**Crystals that contain iodine: volume per atom, density and formation energy**

This entry collects the volume per atom, density and formation energy of 16 crystals that contain iodine. The values are results of PBE+D3(BJ) calculations performed with SIESTA. The mean atomic mass given in the table is determined by the composition alone and does not derive from the calculations.

<table>
<tr><th>crystal</th><th>structure</th><th>volume per atom (Å³)</th><th>density (g/cm³)</th><th>formation energy (eV/atom)</th><th>mean atomic mass (u)</th></tr>
<tr><td>In2IN</td><td>R3m</td><td>26.1</td><td>5.90</td><td>−0.0640</td><td>92.64</td></tr>
<tr><td>Cs2AgBiI4Br2</td><td>I4/mmm</td><td>41.8</td><td>4.96</td><td>−1.3133</td><td>125.01</td></tr>
<tr><td>KSr2AsI2</td><td>P-6m2</td><td>37.2</td><td>4.04</td><td>−1.7006</td><td>90.51</td></tr>
<tr><td>Bi2S2ICl</td><td>Pmn2_1</td><td>27.0</td><td>6.60</td><td>−0.8997</td><td>107.40</td></tr>
<tr><td>Bi2IClO2</td><td>Pmn2_1</td><td>22.2</td><td>7.64</td><td>−1.2883</td><td>102.05</td></tr>
<tr><td>In4AgAu3I4N4</td><td>C2</td><td>24.5</td><td>7.28</td><td>0.0937</td><td>107.61</td></tr>
<tr><td>CsSnI2Cl</td><td>Pmmm</td><td>41.6</td><td>4.31</td><td>−1.4815</td><td>108.17</td></tr>
<tr><td>LuTlPI</td><td>R3m</td><td>30.2</td><td>7.39</td><td>−1.0786</td><td>134.31</td></tr>
<tr><td>LuCuIN</td><td>P3m1</td><td>19.9</td><td>7.90</td><td>−0.9577</td><td>94.86</td></tr>
<tr><td>Li6IClO2</td><td>P4/mmm</td><td>12.5</td><td>3.13</td><td>−1.9056</td><td>23.60</td></tr>
<tr><td>K4IF3</td><td>Pm-3m</td><td>28.4</td><td>2.49</td><td>−2.3860</td><td>42.54</td></tr>
<tr><td>AgI</td><td>rock salt</td><td>27.9</td><td>6.98</td><td>−0.4479</td><td>117.39</td></tr>
<tr><td>Cs2InAgI6</td><td>Fm-3m</td><td>41.6</td><td>5.00</td><td>−1.3121</td><td>124.99</td></tr>
<tr><td>In4Ag3AuI4N4</td><td>C2</td><td>24.6</td><td>6.52</td><td>0.0777</td><td>96.47</td></tr>
<tr><td>Bi2Se2ICl</td><td>Pmn2_1</td><td>29.4</td><td>6.95</td><td>−0.7637</td><td>123.04</td></tr>
<tr><td>Cs2AgBiI6</td><td>Fm-3m</td><td>44.5</td><td>5.02</td><td>−1.2546</td><td>134.41</td></tr>
</table>

In general, a higher formation energy is accompanied by a higher density, though the relation is not strict. Compare In2IN and Bi2IClO2: the formation energy is higher for In2IN (−0.0640 eV/atom against −1.2883 eV/atom), whereas the density of In2IN is lower (5.90 g/cm³ against 7.64 g/cm³). This does not follow the tendency.

In4Ag3AuI4N4 and LuTlPI also run counter to the general trend: with 0.0777 eV/atom against −1.0786 eV/atom, In4Ag3AuI4N4 has the higher formation energy, while its density (6.52 g/cm³) is lower than that of LuTlPI (7.39 g/cm³). Of the crystals listed, 4 contain nitrogen. Their mean formation energy is −0.2126 eV/atom, compared with −1.3193 eV/atom for the others. A similar formation energy, −1.2883 eV/atom for Bi2IClO2 and −1.3121 eV/atom for Cs2InAgI6, is accompanied here by a distinct difference in density, 7.64 g/cm³ as compared with 5.00 g/cm³.

Some of these crystals exist only on paper, and calculations of this type do not indicate whether all of them can be produced.